Crystals that contain sulfur: effective electron masses

Here are effective electron masses for 6 crystals that contain sulfur. None of these are measured. They were calculated with rVV10 in VASP 6.6.1. These calculations start from structures relaxed with PBE+D3(BJ). Note on the mass column: it is taken from the formula, not from the calculations.

```
crystal,structure,electron mass (mₑ),mean atomic mass (u)
SiSn3S8,C2/m,0.40,53
In2SeS,R3m,0.08,85
PtSnS4,P-3m1,0.40,74
AlGaIn2Se3S,P3m1,0.11,74
Ga2In2Se3S,P3m1,0.08,80
GaInSeS,P6_3mc,0.10,74
```

The mean effective electron mass is 0.10 mₑ for the 3 crystals that contain gallium, and 0.29 mₑ for the others. Mean atomic mass and effective electron mass tend to move in opposite directions. Where the mean atomic mass is higher, the effective electron mass is usually smaller.